**Transverse speed of sound and elastic constant C13 across crystals that contain lead**

Here we turn to 7 crystals that contain lead. Their transverse speed of sound and elastic constant C13, as calculated with r2SCAN in VASP, are listed in the table that follows. The mean atomic mass in the table is not a result of the calculations but follows directly from the formula.

| crystal | structure | mean atomic mass (u) | transverse speed of sound (km/s) | C13 (GPa) |
|---|---|---|---|---|
| SrPb2 | CdI2 type | 167 | 1.41 | 23.9 |
| Si6SnPb | R3m | 62 | 3.30 | 35.0 |
| GeSnPb2 | P-4m2 | 151 | 1.58 | 30.0 |
| Si2PbC3 | P6_3mc | 50 | 4.36 | 53.8 |
| Ba2ZrPbO6 | P4/mmm | 67 | 3.48 | 77.4 |
| CdPbP2 | I-42d | 95 | 2.12 | 45.2 |
| ZrTiPb2O6 | P4/mmm | 65 | 3.40 | 107.5 |

Of the crystals in the table, ZrTiPb2O6 has the highest elastic constant C13, 107.5 GPa, and SrPb2 the lowest, 23.9 GPa. In most cases, a crystal with a higher transverse speed of sound also has a higher elastic constant C13, though this should be read as a tendency rather than a strict rule. Si2PbC3 is one case that doesn't fit. Its transverse speed of sound of 4.36 km/s is higher than the 3.40 km/s of ZrTiPb2O6. Its elastic constant C13 of 53.8 GPa is lower than the 107.5 GPa of ZrTiPb2O6.